We calculated volume per atom, density and maximum atomic spin moment for 11 crystals of three elements. The method was PW91 and the program was VASP. The results are collected in the table below. Keep in mind that the mean atomic mass is fixed by the formula. It is not an outcome of the calculations.

```
crystal                    volume per atom (Å³)  density (g/cm³)  max. spin moment of an atom (μB)  mean atomic mass (u)
Li2VF6 (P-31m)                            10.41             3.17                               1.0                  19.9
CaRuO3 (cubic perovskite)                 11.97             5.25                               1.0                  37.8
ZnFeO2 (P4/mmm)                           10.20             6.24                               3.6                  38.3
MnAl2Co (P4/mmm)                          12.12             5.75                               1.6                  42.0
MgCo4Ge (P-6m2)                           12.10             7.61                               1.2                  55.4
BaRuO3 (cubic perovskite)                 13.15             7.23                               1.1                  57.3
CsMn2P2 (I4/mmm)                          21.53             4.70                               1.8                  60.9
MnZnSe2 (R3m)                             24.66             4.68                               4.3                  69.6
MnCdSe2 (R3m)                             27.66             4.88                               4.3                  81.3
FeCu5Sn6 (R-3)                            19.11             7.86                               1.6                  90.5
MnHgSe2 (R3m)                             28.03             6.12                               4.3                 103.4
```

Compare the columns for mean atomic mass and maximum atomic spin moment. Where the mean atomic mass is higher, the maximum atomic spin moment is mostly larger too. Not every pair fits. Compare BaRuO3 (mean atomic mass 57.3 u, maximum atomic spin moment 1.1 μB) with ZnFeO2 (mean atomic mass 38.3 u, maximum atomic spin moment 3.6 μB). The mean atomic mass is higher for BaRuO3, and yet the maximum atomic spin moment is smaller.

CaRuO3 has a mean atomic mass of 37.8 u and ZnFeO2 one of 38.3 u, so the two are nearly equal in this respect. Their maximum atomic spin moment tells a different story: 1.0 μB for CaRuO3, 3.6 μB for ZnFeO2. It helps to look at a subset. Among the crystals, 3 contain selenium. Their mean maximum atomic spin moment is 4.3 μB, against 1.6 μB for the remaining ones.